CP2K calculations at the PBE level supplied the work function and density of states near the Fermi level of the 12 films that contain tantalum collected here. These calculations start from structures that had already been relaxed with PBEsol.

```
crystal	crystal structure	film	work function (eV)	DOS within 0.2 eV of the Fermi level (states/eV per atom)
TaMo4(0001)	R-3m	4.6 Å	3.181	1.153
TaWMo(010)	Fmm2	9.1 Å	4.712	0.782
TaB(001)	Cmcm	7.9 Å	3.616	0.246
TaNb3N4(100)	Imm2	7.4 Å	3.957	0.479
Ta2N3(100)	Pnma	8.2 Å	4.821	0.286
TaMo(010)	–	14 Å, Ta at the surface	4.743	0.754
TiTa2C3(10-10)	P-3m1	8.1 Å	4.416	0.380
Ta5NbN6(10-10)	P-62m	13.5 Å	4.692	0.360
Ta2NbC3(001)	Immm	18.9 Å	4.230	0.368
TaReTe2S2(110)	Imm2	15.3 Å	4.661	0.450
TaW(010)	Cmmm	13.7 Å	4.786	0.827
TaN(11-20)	WC type	5.9 Å	4.439	0.562
```

No other crystal in the table reaches the density of states near the Fermi level of TaMo4(0001), 1.153 states/eV per atom, and none falls below that of TaB(001), 0.246 states/eV per atom. As far as this table goes, work function and density of states near the Fermi level appear unrelated.